**Distance to the site's neighbours and maximum atomic spin moment of point defects in crystals that contain cobalt**

This table covers 14 point defects in crystals that contain cobalt. Its columns give the distance to the site's neighbours and maximum atomic spin moment. The numbers come from PBEsol calculations run in Quantum ESPRESSO.

```
crystal	crystal structure	defect	mean distance to neighbours (Å)	max. spin moment of an atom (μB)
YCo2	cubic Laves	6.25% Sr	3.00	1.2
CoPt	R-3m	25% Zn	2.66	1.9
Al2Co3Ir3	P-6m2	16.7% Ni	2.62	1.5
Co2NiPt	Pmmm	25% Zn	2.56	1.8
FeCo5	P-6m2	20% Al	2.50	2.3
FeCo2Ni	P4/mmm	25% Zn	2.49	2.6
Co	fcc	6.25% Mn	2.49	2.7
Fe7Co	Im-3m	7.14% Zn	2.46	2.5
MnCo2Si	Heusler	Ge-doped, cell of 32 atoms	2.44	2.9
Fe3Co3Si2	R3m	25% As	2.44	2.7
MnCo2Ge	Heusler	12.5% V	2.42	3.0
YCo5	P6/mmm	3.33% Fe	2.41	2.5
CrCo2Si	Heusler	Fe-doped, cell of 32 atoms	2.39	2.8
NaCoF4	Cmmm	12.5% O	1.61	2.7
```

Which crystal has the largest distance to the site's neighbours? The answer is YCo2 with 6.25% Sr, with 3.00 Å. The smallest distance to the site's neighbours is found for NaCoF4 with 12.5% O, with 1.61 Å. Now compare the maximum atomic spin moment with the distance to the site's neighbours. Crystals with a larger maximum atomic spin moment mostly have a smaller distance to the site's neighbours. This is a tendency, not a strict rule. Not every crystal follows this trend. Compare Co with 6.25% Mn with YCo5 with 3.33% Fe. Co with 6.25% Mn has the larger maximum atomic spin moment of the two, 2.7 μB against 2.5 μB. Yet its distance to the site's neighbours is larger, 2.49 Å against 2.41 Å.